For 9 silicon vacancies we computed the defect formation energy and density of states near the Fermi level at the PBEsol level in ABINIT. The results are given in the following table.

```
crystal   crystal structure                                                               defect  defect formation energy (eV)  DOS within 0.4 eV of the Fermi level (states/eV per atom)
SiC                  I4/mmm  Si vacancy, +2% biaxial strain in the (001) plane, cell of 31 atoms                          2.52                                                       0.25
WMoSi4                 C2/m            Si vacancy (next to 3 Mo, 5 Si and 2 W), cell of 35 atoms                          3.00                                                       0.30
Ti3MoSi8               C222                 Si vacancy (next to 5 Si and 5 Ti), cell of 35 atoms                          2.59                                                       0.39
WSiC2                P6_3mc                                         Si vacancy, cell of 31 atoms                          4.19                                                       0.35
TiSi2                  Fddd                                         Si vacancy, cell of 35 atoms                          1.86                                                       0.45
Pt2Si                 P-62m                           Si vacancy (9-fold site), cell of 26 atoms                          0.91                                                       0.37
SiP2                   Pa-3                                         Si vacancy, cell of 23 atoms                          2.54                                                       0.31
WMoSi2C4               P3m1                           Si vacancy (site 2 of 2), cell of 31 atoms                          6.53                                                       0.42
Si7C                   Amm2                           Si vacancy (site 3 of 5), cell of 31 atoms                          1.91                                                       0.23
```

The density of states near the Fermi level is highest for the Si vacancy in TiSi2 (0.45 states/eV per atom) and lowest for the Si vacancy in Si7C (0.23 states/eV per atom). Comparing the density of states near the Fermi level with the defect formation energy across the table shows no clear pattern. These are neutral defects, and the energies refer to exchange of atoms with the pure elements.